**Volume per atom, maximum zone-centre phonon frequency without LO shift and minimum optical phonon frequency of crystals that contain lithium**

Given below are volume per atom, maximum zone-centre phonon frequency without LO shift and minimum optical phonon frequency of 19 crystals that contain lithium, as calculated with MACE-MPA-0 using MACE 0.3.16.

| crystal | volume per atom (Å³) | max. phonon at Γ, no LO shift (cm⁻¹) | min. optical phonon at Γ (cm⁻¹) |
|---|---|---|---|
| Li2TiWO6 (R3) | 10.5 | 889 | 141.9 |
| LiGa2Pd (Heusler) | 14.8 | 323 | 126.6 |
| Li8SiSnO8 (Amm2) | 10.3 | 830 | 109.8 |
| Li2LaAl3 (P6/mmm) | 19.4 | 468 | 92.0 |
| LiAlS2 (P3m1) | 20.1 | 560 | 86.1 |
| LiAlAg2 (P4/mmm) | 16.1 | 331 | 78.5 |
| LiZnSn2 (P-3m1) | 22.1 | 370 | 68.2 |
| Li2CeYSe4 (C2/m) | 24.4 | 231 | 64.7 |
| LiMg2In2Ir3 (P-4m2) | 16.4 | 353 | 61.7 |
| LiLu4AlS8 (F-43m) | 23.0 | 336 | 43.7 |
| LiAg7O4 (R-3m) | 18.0 | 682 | 16.4 |
| LiAuSb (P4/nmm) | 23.1 | 278 | -39.2 |
| SrLi2Ta2Te7 (I4/mmm) | 28.3 | 280 | -49.6 |
| Li12Bi4SO11 (Amm2) | 13.2 | 584 | -110.3 |
| CsLiTa2O6 (Amm2) | 13.7 | 836 | -113.0 |
| Li3V2SbO6 (C2/m) | 10.7 | 483 | -128.8 |
| LiTaO3 (R-3c) | 11.0 | 899 | -171.3 |
| LiCrF4 (I4_1/amd) | 11.5 | 584 | -203.5 |
| Li3GaO3 (R32) | 14.3 | 699 | -289.7 |

- Of all entries, SrLi2Ta2Te7 has the largest volume per atom (28.3 Å³) and Li8SiSnO8 the smallest (10.3 Å³).
- Where the maximum zone-centre phonon frequency without LO shift is higher, the volume per atom is usually smaller.
- Against this trend, the volume per atom of LiAlS2 (20.1 Å³) is larger than that of LiGa2Pd (14.8 Å³), even though the maximum zone-centre phonon frequency without LO shift of LiAlS2 (560 cm⁻¹) is higher than that of LiGa2Pd (323 cm⁻¹).

Negative frequencies in the table denote imaginary modes. They indicate that the structure is not stable in this form.